## Electron affinity, band gap and ionisation energy across films with (11-20) faces that contain phosphorus

We worked through 11 films with (11-20) faces that contain phosphorus in Quantum ESPRESSO 7.5, computing the electron affinity, band gap and ionisation energy of each with LDA, and the results went into the table below.

| crystal | crystal structure | film | electron affinity (eV) | band gap (eV) | ionisation energy (eV) |
|---|---|---|---|---|---|
| GaAlP2(11-20) | P3m1 | 7.6 Å | 4.170 | 1.69 | 5.86 |
| InBP2(11-20) | R3m | 5.4 Å | 4.316 | 0.18 | 4.49 |
| In3AsP2(11-20) | P3m1 | 6.3 Å | 4.875 | 0.40 | 5.27 |
| In2SbP(11-20) | P3m1 | 8.7 Å | 4.091 | 1.05 | 5.14 |
| Ga2SbP(11-20) | – | 8 Å, Sb at the surface | 4.245 | 0.80 | 5.04 |
| AlIn4As2P3(11-20) | R3m | 6.2 Å | 4.930 | 0.44 | 5.37 |
| Al3GaAsP3(11-20) | R3m | 5.8 Å | 5.356 | 0.32 | 5.68 |
| GaInAsP(11-20) | R3m | 8.1 Å | 4.183 | 1.11 | 5.29 |
| Ga3SbAsP(11-20) | P3m1 | 8.0 Å | 4.284 | 0.76 | 5.05 |
| B2PN(11-20) | R3m | 5.8 Å | 4.473 | 1.04 | 5.52 |
| Ga4SbAsP2(11-20) | – | 8 Å, As at the surface | 4.320 | 0.88 | 5.20 |

As a tendency rather than a strict rule, the crystals with the larger electron affinities had the smaller band gaps. One exception was AlIn4As2P3(11-20) against InBP2(11-20). AlIn4As2P3(11-20) had the larger electron affinity (4.930 eV against 4.316 eV), yet its band gap was larger, 0.44 eV against 0.18 eV. We saw the same thing again with B2PN(11-20) and Ga3SbAsP(11-20). Of the two, B2PN(11-20) had the larger electron affinity (4.473 eV versus 4.284 eV), and still it had the larger band gap, 1.04 eV versus 0.76 eV. InBP2(11-20) and Ga4SbAsP2(11-20) had nearly the same electron affinity, 4.316 eV and 4.320 eV, but clearly different band gaps, 0.18 eV and 0.88 eV.